Using GPAW with PBE, the surface energy and work function were calculated for 16 films that contain tantalum. The table shows the results.

<table>
<tr><th>crystal</th><th>crystal structure</th><th>film</th><th>surface energy (J/m²)</th><th>work function (eV)</th></tr>
<tr><td>Ti3Ta2NbC6(100)</td><td>C2/m</td><td>14.0 Å</td><td>3.497</td><td>3.9</td></tr>
<tr><td>Ta2VC3(001)</td><td>Immm</td><td>14.0 Å</td><td>3.465</td><td>4.0</td></tr>
<tr><td>TaW2(10-10)</td><td>CdI2 type</td><td>7.9 Å</td><td>3.390</td><td>4.3</td></tr>
<tr><td>Ta2NbCN2(010)</td><td>Amm2</td><td>4.6 Å</td><td>3.214</td><td>4.4</td></tr>
<tr><td>TaMoN(100)</td><td>P4/nmm</td><td>7.7 Å</td><td>3.143</td><td>3.9</td></tr>
<tr><td>TaC(11-20)</td><td>WC type</td><td>9.2 Å</td><td>2.519</td><td>4.1</td></tr>
<tr><td>TaB(001)</td><td>rock salt</td><td>4.6 Å</td><td>2.355</td><td>4.6</td></tr>
<tr><td>HfTaN2(11-20)</td><td>P-6m2</td><td>4.6 Å</td><td>2.342</td><td>3.9</td></tr>
<tr><td>Ta2AsP(11-20)</td><td>P-6m2</td><td>6.7 Å</td><td>2.167</td><td>4.4</td></tr>
<tr><td>TaNbN2(10-10)</td><td>P-3m1</td><td>5.1 Å</td><td>2.036</td><td>4.3</td></tr>
<tr><td>TaCu(11-20)</td><td>WC type</td><td>7.0 Å</td><td>2.022</td><td>3.8</td></tr>
<tr><td>TaNbSi(11-20)</td><td>P3m1</td><td>5.0 Å</td><td>1.901</td><td>4.1</td></tr>
<tr><td>TaSiC2(11-20)</td><td>P3m1</td><td>6.4 Å</td><td>1.843</td><td>4.1</td></tr>
<tr><td>Ta3NbC4(110)</td><td>P4/mmm</td><td>6.7 Å</td><td>1.538</td><td>3.5</td></tr>
<tr><td>TaNbC2(100)</td><td>C2/m</td><td>15.7 Å</td><td>1.531</td><td>3.6</td></tr>
<tr><td>TaWO4(010)</td><td>Cmmm</td><td>10.6 Å</td><td>1.375</td><td>4.6</td></tr>
</table>

Comparing the surface energy with the work function does not reveal any clear pattern here. Ti3Ta2NbC6(100) has the highest surface energy in the table, 3.497 J/m², and TaWO4(010) the lowest, 1.375 J/m².